Computed lattice parameter c, minimum direct gap, density and lattice parameter b in crystals of space group Pnma that contain oxygen

Here you find 6 crystals of space group Pnma that contain oxygen with their lattice parameter c, minimum direct gap, density and lattice parameter b, all calculated with PBE+D3 using SIESTA 5.4.2.

```
crystal  c (Å)  minimum direct gap (eV)  density (g/cm³)  b (Å)
Mg2SiO4  4.801                      4.6              3.1   6.03
MgSnO3   5.354                      1.7              5.5   7.83
ZnSnO3   5.393                      0.9              6.7   7.91
LuInO3   5.457                      2.4              8.6   8.28
CdSnO3   5.566                      0.6              7.3   8.02
SrSnO3   5.778                      1.7              6.1   8.19
```

The largest lattice parameter c in the table belongs to SrSnO3 (5.778 Å), the smallest to Mg2SiO4 (4.801 Å). I see a tendency for lattice parameter b and lattice parameter c to go up together, with some exceptions. There are exceptions, such as LuInO3 and CdSnO3: LuInO3 has the larger lattice parameter b (8.28 Å against 8.02 Å), yet its lattice parameter c is smaller (5.457 Å against 5.566 Å).